**Table of formation energy, density of states near the Fermi level, mean nearest-neighbour distance and density for crystals of space group I4/m**

The table lists the calculated formation energy, density of states near the Fermi level, mean nearest-neighbour distance and density of 10 crystals of space group I4/m, obtained with PBEsol in Quantum ESPRESSO.

<table>
<tr><th>crystal</th><th>formation energy (eV/atom)</th><th>DOS within 0.2 eV of the Fermi level (states/eV per atom)</th><th>mean nearest-neighbour distance (Å)</th><th>density (g/cm³)</th></tr>
<tr><td>CuWPb2Se6</td><td>-0.17</td><td>0.698</td><td>2.5782</td><td>8.18</td></tr>
<tr><td>Nb5Te4</td><td>-0.40</td><td>0.599</td><td>2.7809</td><td>8.41</td></tr>
<tr><td>CuWPb2S6</td><td>-0.32</td><td>0.575</td><td>2.4552</td><td>7.07</td></tr>
<tr><td>Nb5Se4</td><td>-0.77</td><td>0.541</td><td>2.6133</td><td>7.85</td></tr>
<tr><td>Sr2LiRuO6</td><td>-2.00</td><td>0.521</td><td>2.0297</td><td>5.39</td></tr>
<tr><td>Nb5S4</td><td>-1.03</td><td>0.514</td><td>2.4919</td><td>6.52</td></tr>
<tr><td>Sr2TiMoO6</td><td>-2.90</td><td>0.315</td><td>2.1143</td><td>5.72</td></tr>
<tr><td>CuWPb2O6</td><td>-1.45</td><td>0.293</td><td>2.0749</td><td>10.00</td></tr>
<tr><td>Nb4N5</td><td>-1.27</td><td>0.206</td><td>2.1004</td><td>7.40</td></tr>
<tr><td>Sr2CdTeS6</td><td>-0.83</td><td>0.175</td><td>2.6166</td><td>4.17</td></tr>
</table>

Of all entries, CuWPb2Se6 has the highest formation energy and Sr2TiMoO6 the lowest formation energy, with -0.17 eV/atom and -2.90 eV/atom. The crystals with a higher formation energy mostly also have a larger mean nearest-neighbour distance. Against this tendency, CuWPb2S6 has a higher formation energy than Sr2CdTeS6 (-0.32 eV/atom and -0.83 eV/atom) and still a smaller mean nearest-neighbour distance (2.4552 Å and 2.6166 Å). For the 3 crystals that contain oxygen, the mean formation energy is -2.12 eV/atom, compared with -0.68 eV/atom for the rest.